Crystals that contain hafnium: density, volume per atom and static permittivity

The density, volume per atom and static permittivity in the following table were computed in VASP with PBE, for 14 crystals that contain hafnium.

| crystal | density (g/cm³) | volume per atom (Å³) | static relative permittivity |
|---|---|---|---|
| HfO2 (rutile) | 9.191 | 12.677 | 28 |
| HfGeO4 (Pc) | 8.149 | 10.702 | 17 |
| HfGeO4 (Pnc2) | 8.013 | 10.884 | 23 |
| Hf2GeSnO8 (Immm) | 7.825 | 11.960 | 20 |
| Hf2SiSnO8 (Cmm2) | 7.656 | 11.419 | 25 |
| HfTiO4 (Pc) | 7.292 | 11.021 | 27 |
| ZrHfO4 (P-42_1m) | 7.167 | 12.886 | 34 |
| BaSrHfSnO6 (Pmmm) | 7.163 | 14.331 | 67 |
| Sr2HfSnO6 (I4/m) | 6.831 | 13.818 | 26 |
| Sr2ZrHfO6 (I4/m) | 6.391 | 14.056 | 46 |
| Zr2HfTiO8 (C222) | 5.402 | 13.750 | 25 |
| HfTl2As2S6 (P-3) | 5.256 | 26.696 | 22 |
| Y2HfTiO7 (Cm) | 4.948 | 15.749 | 12 |
| HfSiO4 (F-43m) | 3.207 | 23.349 | 4 |

I don't see a clear connection between the static permittivity and the density in these results. If you separate the 3 crystals that contain strontium from the others, the mean static permittivity comes to 46 for them and 22 for the rest. The lowest static permittivity belongs to HfSiO4, at 4. The highest belongs to BaSrHfSnO6, at 67.